**Distance to the site's neighbours and change in volume per atom across point defects in crystals that contain nickel**

Here are 9 point defects in crystals that contain nickel. Their distance to the site's neighbours and change in volume per atom were calculated with MACE-MPA-0 in MACE 0.3.16.

| crystal | crystal structure | defect | mean distance to neighbours (Å) | change in volume (%) |
|---|---|---|---|---|
| NiPtSi2 | Pmn2_1 | 12.5% Fe | 2.51 | −1.6 |
| Ni2BiAs | P-6m2 | In-doped, cell of 32 atoms | 2.62 | −1.0 |
| Fe2Ni3 | R-3m | 16.7% Mn | 2.51 | 0.0 |
| InFeNi6 | P4/mmm | 4.17% Co | 2.64 | 0.0 |
| NiPd | R-3m | 6.25% Co | 2.66 | 0.1 |
| LaNi5 | P6/mmm | 25% K | 3.11 | 0.3 |
| Ni7Cu | Fm-3m | Zn-doped, cell of 32 atoms | 2.53 | 0.6 |
| ScNi5 | P6/mmm | 3.33% Mn | 2.42 | 0.6 |
| Al2CoNi | P4/mmm | 12.5% Au | 2.61 | 2.2 |

The change in volume per atom ranges from −1.6 % for NiPtSi2 with 12.5% Fe to 2.2 % for Al2CoNi with 12.5% Au. There is no clear relation between the change in volume per atom and the distance to the site's neighbours in this table.